For 7 crystals of space group Pm that contain oxygen, the density and mean nearest-neighbour distance were calculated with PET-OMat-S in UPET and are given in the table.

```
crystal         density (g/cm³)  mean nearest-neighbour distance (Å)
NbIr2MoO8                 8.382                                2.000
GaIn3O6                   6.541                                2.058
ZrWO5                     5.854                                1.933
MgZn7O8                   5.111                                1.999
Mg2ZnCdO4                 4.506                                2.012
Na6Mn2AsPC2O14            2.995                                1.737
ZrTiSi2O8                 2.242                                1.702
```

The density and the mean nearest-neighbour distance tend to rise together across the table. ZrWO5 and Mg2ZnCdO4 are one exception to this tendency: ZrWO5 has the higher density (5.854 g/cm³ against 4.506 g/cm³), yet its mean nearest-neighbour distance is smaller (1.933 Å against 2.012 Å). The largest mean nearest-neighbour distance in the table belongs to GaIn3O6, at 2.058 Å, and the smallest to ZrTiSi2O8, at 1.702 Å.

The calculations say nothing about whether each crystal can actually be made. Several of them are hypothetical.